### Calculated defect formation energy, outward shift of the neighbours and maximum shift of a host atom of point defects in crystals that contain cadmium

Below are 9 point defects in crystals that contain cadmium with their defect formation energy, outward shift of the neighbours and maximum shift of a host atom, all computed with SevenNet-l3i5 using SevenNet.

```
crystal	crystal structure	defect	defect formation energy (eV)	mean outward shift of neighbours (Å)	max. shift of a host atom (Å)
In2CdO4	spinel	O vacancy, cell of 27 atoms	4.0	-0.1	0.537
MgCd2O3	P-3m1	O vacancy (next to 3 Cd and 3 Mg), cell of 23 atoms	3.7	0.0	0.199
MgCdTe2	R3m	Te-on-Mg antisite, cell of 28 atoms	2.6	0.2	0.359
CdSbO3	R3	Sb vacancy (site 1 of 2), cell of 29 atoms	1.8	0.0	2.846
CdPbTe2	–	Te-on-Cd antisite, sheet, cell of 36 atoms	1.1	0.2	0.633
ZnCd2HgS4	P3m1	Cd-on-Zn antisite, cell of 32 atoms	0.1	0.1	0.156
ZnCdSn2O6	R3	Zn-on-Cd antisite, cell of 40 atoms	-0.3	-0.1	0.150
CdPt2Sn	P-6m2	Sn-on-Cd antisite, cell of 32 atoms	-0.8	-0.1	0.086
MgZn4CdO6	Cm	Mg-on-Zn antisite (site 3 of 4), cell of 24 atoms	-2.4	0.0	0.017
```

A larger maximum shift of a host atom generally goes with a higher defect formation energy here, though not in every case. The tendency fails for the Te-on-Cd antisite in CdPbTe2 compared with the O vacancy in MgCd2O3. Its maximum shift of a host atom is larger (0.633 Å against 0.199 Å), but its defect formation energy is lower (1.1 eV against 3.7 eV). The highest defect formation energy belongs to the O vacancy in In2CdO4, at 4.0 eV, and the lowest defect formation energy to the Mg-on-Zn antisite in MgZn4CdO6, at -2.4 eV.

The energies refer to neutral defects and to atoms taken from or returned to the pure elements.